Status of the maximum shift of a host atom and defect formation energy calculations for point defects in crystals that contain antimony

In this round I calculated maximum shift of a host atom and defect formation energy for 10 point defects in crystals that contain antimony using SevenNet with SevenNet-0, and I list the values here.

| crystal | crystal structure | defect | max. shift of a host atom (Å) | defect formation energy (eV) |
|---|---|---|---|---|
| InSb | zinc blende | Li interstitial, cell of 33 atoms | 0.05 | -0.604 |
| Sb | R-3m | O interstitial, cell of 33 atoms | 0.64 | -0.644 |
| Al3Ga2Sb5 | R3m | Sb-on-Ga antisite (site 1 of 2), cell of 30 atoms | 0.26 | 0.900 |
| AlGa4Sb3As2 | R3m | Al-on-Sb antisite (site 3 of 3), cell of 30 atoms | 0.08 | 0.856 |
| Mg3Sb2 | P-3m1 | F interstitial, cell of 31 atoms | 0.63 | -4.032 |
| Ga5SbAs4 | R3m | As vacancy (site 4 of 4), cell of 29 atoms | 0.51 | 2.614 |
| GaIn3SbP3 | Pm | Sb-on-In antisite (next to 3 P and 1 Sb), cell of 32 atoms | 0.14 | 0.811 |
| Ga6SbAs5 | P31m | As vacancy (site 1 of 2), cell of 35 atoms | 0.51 | 2.317 |
| B2SbAs | R3m | B interstitial, cell of 29 atoms | 0.63 | 1.471 |
| NaSb | P2_1/c | Na-on-Sb antisite (site 2 of 2), cell of 32 atoms | 0.61 | 0.814 |

Among these results, the F interstitial in Mg3Sb2 has the lowest defect formation energy (-4.032 eV) and the As vacancy in Ga5SbAs4 the highest defect formation energy (2.614 eV). Knowing the maximum shift of a host atom of a crystal here tells me little about its defect formation energy. The mean defect formation energy differs between the two groups, at 1.815 eV for the 4 crystals that contain arsenic and -0.459 eV for all others. The maximum shift of a host atom of the O interstitial in Sb, 0.64 Å, is close to that of the F interstitial in Mg3Sb2, 0.63 Å. The defect formation energy is not, since I get -0.644 eV and -4.032 eV.

The defects are neutral, and their energies are for atoms exchanged with the pure elements.